# Calculated defect formation energy, maximum gap near the Fermi level, outward shift of the neighbours and maximum shift of a host atom for point defects in crystals that contain selenium

Each row is one of 9 point defects in crystals that contain selenium. The defect formation energy, maximum gap near the Fermi level, outward shift of the neighbours and maximum shift of a host atom come from calculations with PBEsol. The program was the unnamed code.

| crystal | crystal structure | defect | defect formation energy (eV) | max. gap near the Fermi level (eV) | mean outward shift of neighbours (Å) | max. shift of a host atom (Å) |
|---|---|---|---|---|---|---|
| Zn4TeSe2S | I-42m | Se vacancy, cell of 31 atoms | 3.5 | 1.54 | -0.09 | 0.77 |
| Cd6Se5S | R3 | Se vacancy (site 2 of 3), cell of 23 atoms | 2.7 | 1.10 | -0.32 | 0.76 |
| TaNbWSe4S2 | – | S vacancy (next to 2 Ta and 1 W), sheet, cell of 26 atoms | 3.2 | 1.00 | -0.05 | 0.12 |
| NaCrSe2 | R-3m | Na vacancy, cell of 27 atoms | 1.9 | 0.75 | 0.00 | 0.08 |
| Zn3Cd4SeS6 | R3m | Se-on-S antisite (site 1 of 6), cell of 42 atoms | 0.3 | 0.69 | 0.09 | 0.11 |
| GaIn5Se6 | – | Ga-on-Se antisite (site 5 of 6), sheet, cell of 36 atoms | 3.1 | 0.66 | 0.18 | 0.23 |
| ZrPtSn2Se4S4 | – | Sn-on-Se antisite (next to 1 Pt and 2 Sn), sheet, cell of 36 atoms | 0.9 | 0.55 | -0.01 | 0.62 |
| Zn3Hg2Se5 | R3m | Se vacancy (site 2 of 5), cell of 29 atoms | 1.4 | 0.37 | -0.43 | 0.68 |
| HgCdSe2 | Cm | Se vacancy (site 6 of 6), cell of 23 atoms | 2.0 | 0.36 | -0.19 | 1.68 |

Of all the crystals here, the Se vacancy in HgCdSe2 has the largest maximum shift of a host atom: 1.68 Å. At the other end sits the Na vacancy in NaCrSe2, with 0.08 Å. Compare the outward shift of the neighbours with the maximum shift of a host atom. In most cases the crystal whose outward shift of the neighbours is larger has the smaller maximum shift of a host atom. The Se vacancy in Zn4TeSe2S and the Se vacancy in Zn3Hg2Se5 break the pattern. With -0.09 Å against -0.43 Å, the Se vacancy in Zn4TeSe2S has the larger outward shift of the neighbours. Its maximum shift of a host atom of 0.77 Å is larger than the 0.68 Å of the Se vacancy in Zn3Hg2Se5. All defects here are neutral. Atoms are exchanged with the pure elements when computing their energies.